Calculated density and mean nearest-neighbour distance for crystals that contain oxygen

Values of density and mean nearest-neighbour distance for 17 crystals that contain oxygen are given below. They were computed with SevenNet using SevenNet-l3i5+D3(BJ). Mean atomic masses are obtained from the formulas and are independent of the calculations.

| crystal | structure | density (g/cm³) | mean atomic mass (u) | mean nearest-neighbour distance (Å) |
|---|---|---|---|---|
| Tl2O | R-3m | 10.17 | 141.59 | 2.56 |
| LaLuO3 | P3m1 | 8.35 | 72.38 | 2.28 |
| Ba7CaPb8O24 | Pm-3m | 7.87 | 76.07 | 2.33 |
| GaIn3O6 | R3 | 6.95 | 51.02 | 2.06 |
| BaTi2PbO6 | P4mm | 6.89 | 53.63 | 2.06 |
| Sr2ZrHfO6 | I4/m | 6.46 | 54.09 | 2.19 |
| Cs2ZnCdO3 | Pc | 6.08 | 70.23 | 2.29 |
| NbInGe2O8 | I-4m2 | 5.67 | 40.08 | 1.82 |
| BaO2 | I4/mmm | 5.54 | 56.44 | 1.90 |
| SiGeO4 | P2_1/c | 5.27 | 27.45 | 1.79 |
| YScO3 | P3m1 | 4.88 | 36.37 | 2.17 |
| Nb2O5 | Pmmn | 4.36 | 37.97 | 1.88 |
| MgZnO2 | Cmmm | 4.02 | 30.42 | 1.96 |
| ScAlO3 | R3 | 3.96 | 23.99 | 1.93 |
| GeC3O8 | C2 | 3.58 | 19.72 | 1.41 |
| Li8SnO6 | R-3 | 3.45 | 18.01 | 1.92 |
| LiAlO2 | P4_12_12 | 2.61 | 16.48 | 1.81 |

The largest mean nearest-neighbour distance in the table is that of Tl2O (2.56 Å), the smallest that of GeC3O8 (1.41 Å). A higher mean atomic mass mostly goes with a larger mean nearest-neighbour distance. BaO2 departs from the tendency relative to YScO3: mean atomic mass 56.44 u against 36.37 u, mean nearest-neighbour distance 1.90 Å against 2.17 Å. Its mean nearest-neighbour distance is thus smaller although its mean atomic mass is higher.